This entry gives the calculated density, formation energy, volume per atom and maximum atomic spin moment for 6 crystals of space group P2/m that contain iridium, obtained with PBEsol in VASP 6.6.1.

| crystal | density (g/cm³) | formation energy (eV/atom) | volume per atom (Å³) | max. spin moment of an atom (μB) |
|---|---|---|---|---|
| Co4PdPt2Ir | 14.94 | 0.0393 | 12.85 | 1.89 |
| Co3PdIr | 12.89 | 0.1195 | 12.25 | 1.91 |
| Fe2NiIr | 12.76 | 0.0150 | 11.80 | 2.56 |
| Co4NiCu2Ir | 11.33 | 0.1434 | 11.24 | 1.72 |
| Fe3NiPt3Ir | 15.73 | -0.0862 | 13.24 | 2.95 |
| Co2RhIr | 13.47 | 0.2712 | 12.73 | 1.83 |

- Crystals with a higher formation energy tend to have a smaller maximum atomic spin moment, though not in every case.
- Compared with Co4PdPt2Ir, Co3PdIr has a higher formation energy (0.1195 eV/atom against 0.0393 eV/atom) and still a maximum atomic spin moment that is larger (1.91 μB against 1.89 μB).
- The mean maximum atomic spin moment is 2.41 μB for the 3 crystals that contain nickel and 1.88 μB for all other entries.
- Of all entries, Fe3NiPt3Ir has the largest maximum atomic spin moment (2.95 μB) and Co4NiCu2Ir the smallest maximum atomic spin moment (1.72 μB).

Calculations of this kind do not show whether all of these crystals can be made. Some of them exist only on paper.